For 15 crystals that contain manganese, the net spin moment per atom, density of states near the Fermi level and degree of spin polarisation near the Fermi level below were calculated with PBE in SIESTA. Before these calculations, the crystal structures were relaxed with PBEsol. The mean atomic mass is not a calculated result. It follows from the formula.

```
crystal              net moment per atom (μB)  DOS within 0.2 eV of the Fermi level (states/eV per atom)  degree of spin polarisation (%)  mean atomic mass (u)
Mn2GaRh (P4/mmm)                          1.9                                                      0.602                            23.58                    71
Mn6AlCuC2 (P4/mmm)                        1.1                                                      0.699                            16.05                    44
CaMnBi2 (P4/nmm)                          0.9                                                      0.601                            11.06                   128
MnCoPt6 (R-3m)                            0.8                                                      1.234                            23.71                   161
Mn2Ni3Ir3 (P4mm)                          0.8                                                      0.856                            19.84                   108
SrMnOsO4 (I4mm)                           0.7                                                      0.388                             5.90                    57
Mn3In2Re3C2 (P-4m2)                       0.7                                                      0.743                            17.92                    98
MnFePb2O6 (P4/mmm)                        0.7                                                      0.352                            45.09                    62
Mn3In2Ru3C2 (P-4m2)                       0.6                                                      0.691                            23.03                    72
MnCuP (P-62m)                             0.6                                                      0.730                            22.43                    50
MnCoS2 (P-3m1)                            0.6                                                      0.539                            14.98                    44
MnAl2ReSn2 (P-4m2)                        0.5                                                      0.336                            31.92                    89
BaHfMnWO6 (F-43m)                         0.2                                                      0.472                            21.39                    65
Ca2MnCuO6 (P4/mmm)                        0.2                                                      0.650                            53.49                    29
MnCrB7C (Pm)                              0.1                                                      0.277                             0.44                    19
```

Of these, Ca2MnCuO6 has the highest degree of spin polarisation near the Fermi level (53.49 %) and MnCrB7C the lowest degree of spin polarisation near the Fermi level (0.44 %). Sorting by mean atomic mass does not sort the crystals by degree of spin polarisation near the Fermi level in any clear way. Those that contain oxygen, 4 in all, average 31.47 % in degree of spin polarisation near the Fermi level. The remaining crystals average 18.63 %.